Maximum atomic spin moment and maximum gap near the Fermi level across point defects in crystals that contain fluorine

Logged here are 6 point defects in crystals that contain fluorine with their maximum atomic spin moment and maximum gap near the Fermi level, computed at the LDA level using GPAW. These runs used structures relaxed previously with PBEsol.

| crystal | crystal structure | defect | max. spin moment of an atom (μB) | max. gap near the Fermi level (eV) |
|---|---|---|---|---|
| NaF | rock salt | Na vacancy, cell of 31 atoms | 0.068 | 6.14 |
| LiF | rock salt | Li vacancy, cell of 53 atoms | 0.061 | 8.87 |
| KLuF4 | R-3m | K-on-Lu antisite, cell of 24 atoms | 0.222 | 6.93 |
| CaHF | half-Heusler | Y-doped, cell of 24 atoms | 0.219 | 3.91 |
| MgF2 | P4_2/mnm | Se-doped, −1% biaxial strain in the (001) plane, cell of 24 atoms | 0.364 | 3.15 |
| InF3 | R-3c | Mg-doped, −1.5% biaxial strain in the (0001) plane, cell of 32 atoms | 0.107 | 4.04 |

On the whole, crystals with a larger maximum atomic spin moment have a smaller maximum gap near the Fermi level. The tendency is not without exceptions. The K-on-Lu antisite in KLuF4 goes against this: its maximum atomic spin moment is larger than that of Mg-doped InF3 (0.222 μB against 0.107 μB), yet its maximum gap near the Fermi level is larger (6.93 eV against 4.04 eV). Of the crystals listed, the Li vacancy in LiF has the largest maximum gap near the Fermi level, at 8.87 eV, whilst Se-doped MgF2 has the smallest, at 3.15 eV. The K-on-Lu antisite in KLuF4 and Y-doped CaHF have almost the same maximum atomic spin moment (0.222 μB and 0.219 μB), yet their values of maximum gap near the Fermi level differ clearly: 6.93 eV against 3.91 eV.